### Crystals that contain tantalum, with calculated formation energy and minimum direct gap

Calculations with PBEsol in VASP 6.6.1 gave the formation energy and minimum direct gap of 18 crystals that contain tantalum, which are collected in the table.

```
crystal,formation energy (eV/atom),minimum direct gap (eV)
Ba3SrTa2O9 (P-3m1),-3.071,3.51
Li2TaNbO6 (Amm2),-2.567,3.43
Ta2O5 (Pbam),-2.809,2.94
CaLi2Ta2O7 (I4/mmm),-2.858,2.55
Ba3Ta2PbO9 (P-3m1),-2.784,2.46
TaNbBi2O8 (P2),-2.268,2.37
TaVCdO6 (P-1),-2.336,2.30
RbKTa2O6 (Amm2),-2.723,2.09
LiTaO2 (P6_3/mmc),-2.493,1.92
LaTaSn2O6 (C2/m),-2.367,1.89
SrLi2TaNbO7 (Cmmm),-2.842,1.80
Ta3B3N8 (P-6),-0.671,1.64
Ba3Ta2SnO9 (P-3m1),-2.786,1.46
Ta2S5 (Pbam),-0.646,0.58
KLiTa2Se6 (R3),-0.728,0.43
TaAgS3 (Pnma),-0.669,0.42
TaInN2 (P3m1),-0.418,0.38
TaSbN2O (Fmmm),-0.885,0.32
```

- Among these crystals the minimum direct gap is largest for Ba3SrTa2O9 (3.51 eV) and smallest for TaSbN2O (0.32 eV).
- A higher formation energy mostly goes together with a smaller minimum direct gap in this table.
- TaNbBi2O8 and Ba3Ta2SnO9 do not follow the tendency. The formation energy is −2.268 eV/atom for TaNbBi2O8 and −2.786 eV/atom for Ba3Ta2SnO9, so higher for TaNbBi2O8, while the minimum direct gap of TaNbBi2O8 (2.37 eV) is larger than that of Ba3Ta2SnO9 (1.46 eV).
- A nearly equal formation energy (−2.809 eV/atom for Ta2O5, −2.786 eV/atom for Ba3Ta2SnO9) does not bring an equal minimum direct gap here: the values are 2.94 eV and 1.46 eV.
- The 13 crystals that contain oxygen have a mean minimum direct gap of 2.23 eV. The others have a mean of 0.69 eV.